**Calculated values of Debye temperature, elastic constant C44 and density: crystals that contain selenium**

Listed here are 7 crystals that contain selenium together with their Debye temperature, elastic constant C44 and density, as calculated in VASP 6.6.1 at the r2SCAN level.

| crystal | structure | elastic Debye temperature (K) | C44 (GPa) | density (g/cm³) |
|---|---|---|---|---|
| AlCdSbSe | R3m | 240.0 | 20.37 | 4.9 |
| Y2CdSe4 | spinel | 217.1 | 25.71 | 5.0 |
| BaSe | rock salt | 216.8 | 16.58 | 4.8 |
| PtSe | P4_2/mmc | 187.2 | 18.47 | 10.5 |
| Cd4TeSe2S | P-42m | 180.4 | 21.71 | 5.4 |
| GaAgHg2Se4 | I-42m | 168.9 | 22.19 | 6.8 |
| Hg6Se5S | R3 | 143.3 | 11.31 | 7.8 |

The highest Debye temperature here belongs to AlCdSbSe (240.0 K), and the lowest to Hg6Se5S (143.3 K). There is a broad tendency for the Debye temperature to fall as the density rises, with some exceptions.

PtSe and GaAgHg2Se4 run against this trend. The density of PtSe is higher (10.5 g/cm³ versus 6.8 g/cm³), while its Debye temperature is higher (187.2 K versus 168.9 K). Splitting the table, the 3 crystals that contain cadmium give a mean Debye temperature of 212.5 K, while the others give 179.1 K.